**Calculated formation energy and minimum direct gap: crystals of space group I-4 that contain arsenic**

The formation energy and minimum direct gap in the following table are calculated values. They were obtained with r2SCAN in GPAW 26.7.0 for 10 crystals of space group I-4 that contain arsenic. The mean atomic mass follows from the formula of each crystal, so it is not a calculated result. The calculations say nothing about whether each of these crystals can be made. Some of them have so far existed only on paper.

```
crystal,formation energy (eV/atom),mean atomic mass (u),minimum direct gap (eV)
Al5AsP4,-0.7291,33.4,2.3
Al4As2PN,-0.7597,37.8,1.3
Be2GeSnAs4,-0.2482,63.6,1.2
Zn2SiSnAs4,-0.2717,72.2,1.0
ZnBeSn2As4,-0.2624,76.4,0.8
Ga4InAs5,-0.4399,76.8,0.7
Cd2SiGeAs4,-0.1816,78.2,0.6
GaIn4As5,-0.4058,90.4,0.2
BeHgSn2As4,-0.1391,93.3,0.1
SiSnPb2As4,0.0112,107.6,0.5
```

With 0.0112 eV/atom, the formation energy of SiSnPb2As4 is the highest in this table. The formation energy of Al4As2PN, -0.7597 eV/atom, is the lowest. If you compare the formation energy and the mean atomic mass column, you will see that a higher formation energy mostly goes with a higher mean atomic mass. Not every pair fits. Take Be2GeSnAs4 (formation energy -0.2482 eV/atom, mean atomic mass 63.6 u) and Ga4InAs5 (formation energy -0.4399 eV/atom, mean atomic mass 76.8 u): Be2GeSnAs4 has the higher formation energy, yet its mean atomic mass is lower. Among the crystals in the table, 5 contain tin. Their mean formation energy is -0.1820 eV/atom, compared with -0.5032 eV/atom for all others.